## Calculated density and volume per atom of crystals of the WC type that contain hydrogen

Below we give the density and volume per atom for 6 crystals of the WC type that contain hydrogen, as calculated with PBE in VASP. The mean atomic mass column reflects the composition only and is not a result of the calculations.

```
crystal  density (g/cm³)  volume per atom (Å³)  mean atomic mass (u)
OsH                 17.7                   9.0                    96
TaH                 14.1                  10.7                    91
NbH                  7.4                  10.5                    47
ZrH                  6.2                  12.4                    46
NaH                  1.4                  14.2                    12
LiH                  0.8                   8.3                     4
```

The largest volume per atom belongs to NaH (14.2 Å³) and the smallest volume per atom to LiH (8.3 Å³). The mean atomic mass and the volume per atom show no clear relation in this table.

PBE typically overestimates volumes slightly, so the resulting densities come out slightly low.